A survey of crystals of space group I4mm by calculated maximum zone-centre phonon frequency without LO shift, minimum optical phonon frequency and elastic constant C33

Listed below are 9 crystals of space group I4mm, each with its maximum zone-centre phonon frequency without LO shift, minimum optical phonon frequency and elastic constant C33 as calculated with PET-OMat-S in UPET.

\begin{tabular}{lrrr}
\hline
crystal & max. phonon at Γ, no LO shift (cm⁻¹) & min. optical phonon at Γ (cm⁻¹) & C33 (GPa) \\
\hline
Ti2VC2N & 656 & 227.0 & 509.77 \\
NdIrGe3 & 254 & 74.9 & 154.27 \\
BaNi2AsP & 322 & 48.2 & 88.63 \\
AlIn2SbP2 & 297 & 38.5 & 82.58 \\
HfTaNbN3 & 595 & 65.4 & 458.60 \\
Fe2CoNi2 & 245 & 157.9 & 267.64 \\
Ti2NbCN2 & 669 & 172.6 & 442.26 \\
YSc3In3N7 & 618 & 73.3 & 283.50 \\
HfTiNbN3 & 629 & 121.9 & 456.07 \\
\hline
\end{tabular}

A higher maximum zone-centre phonon frequency without LO shift is, for the most part, accompanied by a higher elastic constant C33. An exception appears with BaNi2AsP and Fe2CoNi2. Although BaNi2AsP has the higher maximum zone-centre phonon frequency without LO shift (322 cm⁻¹ against 245 cm⁻¹), its elastic constant C33 of 88.63 GPa is lower than the 267.64 GPa of Fe2CoNi2. For YSc3In3N7 and HfTiNbN3, the maximum zone-centre phonon frequency without LO shift is close (618 cm⁻¹ and 629 cm⁻¹), whereas the elastic constant C33 is not (283.50 GPa and 456.07 GPa). Of the crystals listed, Ti2VC2N has the highest elastic constant C33, 509.77 GPa, and AlIn2SbP2 the lowest, 82.58 GPa.